## Mean nearest-neighbour distance and Young's modulus across crystals of space group R-3m

The table lists the mean nearest-neighbour distance and Young's modulus of 12 crystals of space group R-3m, calculated with PET-OMAD-S in UPET 0.3.1.

| crystal | mean nearest-neighbour distance (Å) | Young's modulus (GPa) |
|---|---|---|
| Li | 3.052 | 12.81 |
| SrPb3Se2S2 | 3.004 | 65.50 |
| In3Au2Sn | 2.832 | 35.06 |
| NaLuS2 | 2.728 | 64.70 |
| NaGaSe2 | 2.702 | 61.96 |
| Mg12BiAs6P | 2.657 | 73.94 |
| CuIr | 2.612 | 291.42 |
| TaNbAs2 | 2.607 | 103.98 |
| LaHfN2 | 2.340 | 239.24 |
| CuInS2 | 2.230 | 31.04 |
| Hf3NbN4 | 2.226 | 384.26 |
| TaAl2B6 | 1.951 | 345.18 |

Crystals with a higher Young's modulus mostly have a smaller mean nearest-neighbour distance. SrPb3Se2S2 breaks the pattern relative to CuInS2. Its Young's modulus is higher (65.50 GPa against 31.04 GPa), and still its mean nearest-neighbour distance is larger (3.004 Å against 2.230 Å).

The 3 crystals that contain sulfur have a mean Young's modulus of 53.75 GPa, the others one of 171.98 GPa. Of all entries, Hf3NbN4 reaches the highest Young's modulus (384.26 GPa), while Li stays at the lowest (12.81 GPa).